# Table of distance to the site's neighbours, change in volume per atom and substitution energy for cadmium-doped crystals that contain sulfur

This table gives the distance to the site's neighbours, change in volume per atom and substitution energy of 13 cadmium-doped crystals that contain sulfur. All values were calculated with r2SCAN using the unnamed code.

```
crystal     crystal structure                                                              defect  mean distance to neighbours (Å)  change in volume (%)  substitution energy (eV)
Ga2S3                      Cc                                          Cd-doped, cell of 30 atoms                           2.5093                   1.5                      1.44
MgZn3Hg2S6                 Cm                                          Cd-doped, cell of 24 atoms                           2.5116                   2.2                      0.42
Cu2GeS3                  Imm2                                          Cd-doped, cell of 30 atoms                           2.5197                   3.2                      0.04
Cu2ZnSnS4               I-42m                                          Cd-doped, cell of 40 atoms                           2.5199                   2.6                      0.37
ZnCu2SiS4              Pmn2_1                                          Cd-doped, cell of 32 atoms                           2.5213                   1.7                      0.37
ZnCu2GeS4               I-42m                                          Cd-doped, cell of 40 atoms                           2.5242                   1.4                      0.37
CuInS2                  P-4m2                                          Cd-doped, cell of 32 atoms                           2.5244                   0.0                      0.35
Cu2AgPS4                I-42m                                          Cd-doped, cell of 32 atoms                           2.5266                   3.3                      1.13
MgHgS2                     Cm                                          Cd-doped, cell of 32 atoms                           2.5396                   0.8                      1.69
InS                      Pnnm                                          Cd-doped, cell of 32 atoms                           2.6466                  -2.6                      1.28
ScTlS2               P6_3/mmc  Cd-doped, +1% biaxial strain in the (0001) plane, cell of 32 atoms                           2.6781                  -0.7                      5.00
LiAuS                    Fddd                                          Cd-doped, cell of 24 atoms                           2.7734                   3.3                      2.79
NaLuS2                   R-3m                                          Cd-doped, cell of 28 atoms                           2.8479                  -0.3                      3.03
```

The lowest substitution energy in this set is that of Cd-doped Cu2GeS3 (0.04 eV), and the highest is that of Cd-doped ScTlS2 (5.00 eV). There is a general tendency for the distance to the site's neighbours to be larger when the substitution energy is higher. This does not hold for Cd-doped Ga2S3 and Cd-doped CuInS2. Although the substitution energy of Cd-doped Ga2S3 is higher (1.44 eV compared with 0.35 eV), its distance to the site's neighbours of 2.5093 Å is smaller than the 2.5244 Å of Cd-doped CuInS2. The mean substitution energy is 0.44 eV among the 6 crystals that contain copper and 2.24 eV among the others. The defect energies are for neutral defects, taking the pure elements as the source and sink of exchanged atoms.